## Young's modulus and entropy at 298 K of crystals of space group Pm-3n

All the values in the table below come from calculations, not measurements: PBEsol in VASP 6.6.1 was used to work out the Young's modulus and entropy at 298 K of 12 crystals of space group Pm-3n.

| crystal | Young's modulus (GPa) | entropy at 298 K (J/(K·mol of atoms)) |
|---|---|---|
| Cr3Si | 416.63 | 19.63 |
| W3Si | 384.91 | 30.36 |
| Mo3Ge | 332.49 | 28.43 |
| Cr3Ga | 332.47 | 23.54 |
| V3As | 295.98 | 23.75 |
| V3Rh | 293.96 | 26.84 |
| V3Pt | 277.72 | 29.31 |
| Cr3Sn | 254.07 | 26.87 |
| Ta3Sb | 239.42 | 36.53 |
| Nb3Sb | 234.05 | 31.65 |
| Ta3Au | 203.17 | 42.44 |
| Hf3Ge | 132.07 | 42.90 |

There is a tendency here: the higher the entropy at 298 K, the lower the Young's modulus. It does not hold for every pair. Compared with V3Rh, W3Si has the higher entropy at 298 K (30.36 J/(K·mol of atoms) against 26.84 J/(K·mol of atoms)), yet its Young's modulus of 384.91 GPa is higher than the 293.96 GPa of V3Rh.

Mo3Ge and V3As form another exception: Mo3Ge has the higher entropy at 298 K (28.43 J/(K·mol of atoms) against 23.75 J/(K·mol of atoms)), yet its Young's modulus of 332.49 GPa is higher than that of V3As, which is 295.98 GPa. Of the crystals in the table, Hf3Ge has the highest entropy at 298 K, at 42.90 J/(K·mol of atoms), and Cr3Si has the lowest, at 19.63 J/(K·mol of atoms). Averaged over the 3 crystals that contain chromium, the entropy at 298 K is 23.35 J/(K·mol of atoms), compared with 32.47 J/(K·mol of atoms) for the remaining crystals.